For 13 films that contain lithium, we compute the work function and density of states near the Fermi level with PBE, using GPAW, and collect the results in the table below.

| crystal | crystal structure | film | work function (eV) | DOS within 0.2 eV of the Fermi level (states/eV per atom) |
|---|---|---|---|---|
| LiFe2AgAs2(100) | – | 8 Å, Ag at the surface | 4.7 | 0.73 |
| Li2GaPTe(110) | P4/mmm | 10.2 Å | 4.5 | 0.24 |
| Li2ZnSi3(11-20) | P3m1 | 6.1 Å | 4.4 | 0.37 |
| Li3Zn2Be5As5(100) | – | 9 Å, Zn at the surface | 4.3 | 0.16 |
| LiYGa4(11-20) | P-6m2 | 8.7 Å | 4.2 | 0.58 |
| Li2ZnAg3(10-10) | – | 8 Å, Zn at the surface | 4.1 | 0.44 |
| LiAl(110) | Fd-3m | 20.2 Å | 4.0 | 0.18 |
| Li3Si2B3C13(010) | – | 12 Å, Si at the surface | 3.8 | 0.04 |
| Li6AlGa2In(11-20) | – | 9 Å, Al at the surface | 3.7 | 0.29 |
| Li9Al4(100) | P-1 | 13.0 Å | 3.7 | 0.41 |
| LiMg2Ag(110) | Heusler | 4.7 Å | 3.5 | 0.58 |
| Li4RhH4(001) | I4/m | 8.0 Å | 3.0 | 0.18 |
| Li3Ga2(0001) | R-3m | 4.6 Å | 2.8 | 0.52 |

Sorting the crystals by density of states near the Fermi level does not bring the work function into any clear order. At 0.73 states/eV per atom, the density of states near the Fermi level of LiFe2AgAs2(100) is the highest density of states near the Fermi level in the table. The lowest density of states near the Fermi level belongs to Li3Si2B3C13(010), with 0.04 states/eV per atom. Averaged over the 3 crystals that contain silver, the density of states near the Fermi level is 0.58 states/eV per atom. For the remaining crystals, the mean is 0.30 states/eV per atom.